A table of minimum optical phonon frequency and elastic constant C12 for crystals of space group P4/nmm that contain silicon

The table below lists the minimum optical phonon frequency and elastic constant C12 of 7 crystals of space group P4/nmm that contain silicon, all calculated with PET-OMAD-S in UPET.

| crystal | min. optical phonon at Γ (cm⁻¹) | C12 (GPa) |
|---|---|---|
| CaMgSi | 140.99 | 9.7 |
| LiBe2SiGe | 86.97 | 53.6 |
| CaSiBN | 119.97 | 92.8 |
| TaSiBi | 80.31 | 103.4 |
| MoSiAs | 121.99 | 150.8 |
| ZrTaSi | 127.05 | 184.5 |
| HfTaSi | 99.85 | 198.4 |

TaSiBi has the lowest minimum optical phonon frequency in the set, 80.31 cm⁻¹, while that of CaMgSi is the highest, at 140.99 cm⁻¹. Knowing the elastic constant C12 of a crystal here says little about its minimum optical phonon frequency.